This table gives calculated values of the volume per atom and density for 8 crystals of space group R3m that contain tellurium, with every calculation done in the unnamed code at the HSE06 level.

| crystal | volume per atom (Å³) | density (g/cm³) |
|---|---|---|
| GaCdSbTe | 31.924 | 5.611 |
| Cd5Te2Se3 | 31.448 | 5.566 |
| AlCdBiTe | 33.506 | 5.897 |
| ZnInPTe | 27.247 | 5.162 |
| Hg5Te2Se3 | 31.788 | 7.810 |
| ZnBeTe2 | 25.617 | 5.341 |
| Zn5Te2Se3 | 25.458 | 5.342 |
| Sn4TeSeS6 | 25.320 | 4.775 |

The volume per atom ranges from 25.320 Å³ for Sn4TeSeS6, which has the smallest volume per atom, up to 33.506 Å³ for AlCdBiTe, which has the largest volume per atom. In most cases, the crystals with a larger volume per atom are also the ones whose density is higher, so the two properties tend to rise together. Not all crystals fit this pattern, as the case of ZnInPTe and Zn5Te2Se3 shows: the volume per atom of ZnInPTe is larger (27.247 Å³ against 25.458 Å³), while its density is lower (5.162 g/cm³ against 5.342 g/cm³). In general, density equals the mean atomic mass over the volume per atom. Using u for the mass and Å³ for the volume, the quotient has to be multiplied by 1.6605 to give g/cm³. A mean volume per atom of 32.293 Å³ is found for the 3 crystals that contain cadmium, against 27.086 Å³ for all the others.